The following table gives calculated values for 8 crystals of space group I-42m: the effective electron mass and band gap, obtained with PBEsol in SIESTA. Before these calculations, the structures had been relaxed with PBE. The mean atomic mass in the table is fixed by the formula of each crystal, so no calculation is needed for it.

```
crystal	mean atomic mass (u)	electron mass (mₑ)	band gap (eV)
Zr3HfSe8	90.33	0.20	0.5
Zr3HfS8	59.05	0.24	0.8
LaYAl2O6	37.78	0.63	3.6
Mn2InCuTe4	99.83	0.70	0.8
LaLuAl2O6	46.38	0.72	3.8
LiMn2InTe4	92.75	0.79	1.2
SrCaHf2O6	58.07	0.80	4.1
Zr3HfO8	48.35	0.80	4.0
```

The band gap mostly follows the effective electron mass: crystals with a larger effective electron mass generally show a larger band gap. Compare Mn2InCuTe4 with LaYAl2O6: the effective electron mass is larger for Mn2InCuTe4 (0.70 mₑ) than for LaYAl2O6 (0.63 mₑ), while the band gap of Mn2InCuTe4 (0.8 eV) is smaller than that of LaYAl2O6 (3.6 eV). This is an exception to the tendency.

Going down the group in the series Zr3HfO8 0.80 mₑ, Zr3HfS8 0.24 mₑ, Zr3HfSe8 0.20 mₑ, the effective electron mass falls without interruption. LiMn2InTe4 and Zr3HfO8 almost share an effective electron mass (0.79 mₑ, 0.80 mₑ), while their band gap values, 1.2 eV and 4.0 eV, lie clearly apart. Among the crystals, 3 contain zirconium. Their mean effective electron mass is 0.41 mₑ, while the other crystals have a mean of 0.73 mₑ.